Calculated band gap and surface energy for films with (10-10) faces

The band gap and surface energy of 7 films with (10-10) faces, calculated at the PW91 level with SIESTA 5.4.2, are listed in the table.

| crystal | crystal structure | film | band gap (eV) | surface energy (J/m²) |
|---|---|---|---|---|
| LiAg(10-10) | NiAs type | 12.7 Å | 0.00 | 0.8 |
| Rb2SnF6(10-10) | P-3m1 | 10.7 Å | 4.87 | 0.2 |
| CuRhO2(10-10) | R-3m | 4.5 Å | 0.00 | 1.1 |
| BaNaP(10-10) | P-62m | 20.4 Å | 0.80 | 0.7 |
| KAgBr2(10-10) | P-3m1 | 3.7 Å | 2.62 | 0.1 |
| ZnO(10-10) | wurtzite | 5.6 Å | 1.54 | 1.0 |
| HfSi(10-10) | NiAs type | 9.6 Å | 0.00 | 1.4 |

Crystals with a larger band gap tend to show a lower surface energy. An exception is provided by Rb2SnF6(10-10) and KAgBr2(10-10): Rb2SnF6(10-10) has the larger band gap (4.87 eV against 2.62 eV), yet its surface energy is higher (0.2 J/m² against 0.1 J/m²). Among the crystals listed, HfSi(10-10) exhibits the highest surface energy, at 1.4 J/m², while KAgBr2(10-10) exhibits the lowest, at 0.1 J/m².